Here are the calculated formation energy, net spin moment per atom, volume per atom and band gap on the k-point mesh for 7 crystals that contain vanadium, obtained with PBE+U in VASP. Zero stands for any gap under 0.1 eV.

\begin{tabular}{lrrrrr}
\hline
crystal & structure & formation energy (eV/atom) & net moment per atom (μB) & volume per atom (Å³) & gap on the k-point mesh (eV) \\
\hline
KSrVO3 & Cmce & -2.48 & 0.000 & 17.24 & 1.63 \\
Ba2VWO6 & Fm-3m & -2.83 & 0.000 & 13.98 & 1.20 \\
Sr5V5O14 & P-3m1 & -2.85 & 0.208 & 13.97 & 0.75 \\
LuV2SbO8 & I-4m2 & -2.63 & 0.000 & 13.52 & 2.31 \\
Ba3V2AlO9 & Cm & -2.98 & 0.067 & 12.79 & 1.30 \\
La4MgV3O12 & P-1 & -3.33 & 0.150 & 12.52 & 1.03 \\
Ba3Li2V4O13 & I4/mmm & -2.67 & 0.091 & 11.72 & 0.00 \\
\hline
\end{tabular}

As a tendency, a larger net spin moment per atom goes with a smaller band gap on the k-point mesh. Compare Sr5V5O14 with Ba3Li2V4O13: net spin moment per atom 0.208 μB against 0.091 μB, band gap on the k-point mesh 0.75 eV against 0.00 eV. The net spin moment per atom of Sr5V5O14 is larger, and still its band gap on the k-point mesh is larger.